**Distance to the site's neighbours, density of states near the Fermi level and change in volume per atom across tin-doped crystals**

The table lists distance to the site's neighbours, density of states near the Fermi level and change in volume per atom for 10 tin-doped crystals. All values were calculated with r2SCAN+D3(BJ) in the unnamed plane-wave code.

| crystal | crystal structure | defect | mean distance to neighbours (Å) | DOS within 0.4 eV of the Fermi level (states/eV per atom) | change in volume (%) |
|---|---|---|---|---|---|
| AlP | NiAs type | Sn-doped, cell of 72 atoms | 2.6094 | 0.15 | 1.01 |
| Bi3Se4 | R-3m | Sn-doped, cell of 28 atoms | 3.0360 | 0.32 | −0.07 |
| LaAl3Ag | I4mm | Sn-doped, cell of 45 atoms | 2.7762 | 0.27 | 0.80 |
| Sc5Ge3 | P6_3/mcm | Sn-doped, cell of 32 atoms | 3.0362 | 0.57 | 1.36 |
| HfTaNbC3 | I4mm | Sn-doped, cell of 30 atoms | 2.2864 | 0.27 | 1.16 |
| Hf5NbC6 | P-3m1 | Sn-doped, cell of 48 atoms | 2.3179 | 0.16 | 0.77 |
| InHg | R-3m | Sn-doped, +2.4% biaxial strain in the (0001) plane, cell of 32 atoms | 3.0252 | 0.41 | −0.21 |
| Ba2MgGa7 | P-4m2 | Sn-doped, cell of 40 atoms | 2.7616 | 0.26 | 0.60 |
| Nb3Si | Pm-3n | Sn-doped, cell of 32 atoms | 2.9297 | 1.00 | 1.65 |
| GaMo2C | P6_3/mmc | Sn-doped, cell of 32 atoms | 2.9371 | 0.56 | 1.59 |

Sort the rows by distance to the site's neighbours, and the density of states near the Fermi level mostly rises along with it. One exception is Sn-doped Bi3Se4. Its distance to the site's neighbours is larger than that of Sn-doped Nb3Si, 3.0360 Å against 2.9297 Å. Yet its density of states near the Fermi level is lower, 0.32 states/eV per atom against 1.00 states/eV per atom. Sn-doped AlP and Sn-doped HfTaNbC3 likewise go against the tendency. With 2.6094 Å, Sn-doped AlP has the larger distance to the site's neighbours of the two. Sn-doped HfTaNbC3 has 2.2864 Å. Yet the density of states near the Fermi level of Sn-doped AlP, 0.15 states/eV per atom, is lower than that of Sn-doped HfTaNbC3, 0.27 states/eV per atom.